All values in the table below are results of calculations with PBEsol in the unnamed code. They give the minimum optical phonon frequency and elastic constant C11 of 11 crystals of space group P-3m1.

| crystal | min. optical phonon at Γ (cm⁻¹) | C11 (GPa) |
|---|---|---|
| CuAu5Sn6 | 29.7 | 112 |
| SrSn2Sb2 | 35.1 | 54 |
| Li2AgHF2 | 41.3 | 101 |
| Ti3Ta3Al2C4 | 59.2 | 381 |
| Sm2TeS2 | 68.8 | 78 |
| La2O3 | 103.6 | 216 |
| Ce2YO3 | 117.8 | 277 |
| Al3Ni2Rh | 140.3 | 311 |
| ZrMoN2 | 179.2 | 478 |
| Al3Co2 | 203.4 | 259 |
| AlWN2 | 216.2 | 613 |

With respect to the elastic constant C11, the extremes are AlWN2 at 613 GPa and SrSn2Sb2 at 54 GPa. A higher minimum optical phonon frequency goes, as a rule, with a higher elastic constant C11. Of Al3Co2 and Ti3Ta3Al2C4, it is Al3Co2 that has the higher minimum optical phonon frequency (203.4 cm⁻¹, against 59.2 cm⁻¹ for Ti3Ta3Al2C4). Its elastic constant C11, however, is lower: 259 GPa against 381 GPa. Averaged over the 4 crystals that contain aluminium, the elastic constant C11 is 391 GPa, compared with 188 GPa for the others.